**Crystals that contain indium: calculated formation energy, maximum atomic spin moment and density of states near the Fermi level**

This table collects calculated formation energy, maximum atomic spin moment and density of states near the Fermi level for 15 crystals that contain indium, obtained with PBEsol in Quantum ESPRESSO 7.5.

<table>
<tr><th>crystal</th><th>formation energy (eV/atom)</th><th>max. spin moment of an atom (μB)</th><th>DOS within 0.2 eV of the Fermi level (states/eV per atom)</th></tr>
<tr><td>InCo3Au3Sn (Pmm2)</td><td>0.29</td><td>1.95</td><td>0.8</td></tr>
<tr><td>Mn3In2Re3C2 (P4mm)</td><td>0.22</td><td>2.02</td><td>0.9</td></tr>
<tr><td>InCoNi (P3m1)</td><td>0.12</td><td>1.16</td><td>1.0</td></tr>
<tr><td>In2CoCu (P4/mmm)</td><td>0.11</td><td>0.71</td><td>0.4</td></tr>
<tr><td>InNi3 (Pmmm)</td><td>0.00</td><td>0.31</td><td>1.1</td></tr>
<tr><td>MnInNiAu (F-43m)</td><td>-0.02</td><td>3.72</td><td>0.6</td></tr>
<tr><td>MnInNiIr (F-43m)</td><td>-0.06</td><td>3.54</td><td>0.6</td></tr>
<tr><td>ScInCo6N2 (P4/mmm)</td><td>-0.24</td><td>0.91</td><td>0.6</td></tr>
<tr><td>Mn6GaInN2 (P4/mmm)</td><td>-0.34</td><td>1.82</td><td>0.8</td></tr>
<tr><td>Cr2InCuSe6 (R3)</td><td>-0.35</td><td>2.42</td><td>0.4</td></tr>
<tr><td>V3InN4 (Pm-3m)</td><td>-0.52</td><td>0.96</td><td>0.8</td></tr>
<tr><td>InCuSn2O6 (Pmm2)</td><td>-1.21</td><td>0.16</td><td>0.2</td></tr>
<tr><td>ScInNiO4 (I4mm)</td><td>-1.69</td><td>0.33</td><td>0.3</td></tr>
<tr><td>VInAgF6 (F-43m)</td><td>-2.19</td><td>0.79</td><td>0.9</td></tr>
<tr><td>Cs2InCoF6 (Fm-3m)</td><td>-2.25</td><td>2.43</td><td>0.9</td></tr>
</table>

The largest maximum atomic spin moment in the table belongs to MnInNiAu, at 3.72 μB, and the smallest to InCuSn2O6, at 0.16 μB. Within this table, the formation energy cannot be read from the maximum atomic spin moment. Crystals that contain manganese, 4 in number, have a mean maximum atomic spin moment of 2.77 μB, while the rest average 1.10 μB.

A calculated result does not prove that a crystal can be made. Some of the crystals in this set exist only on paper.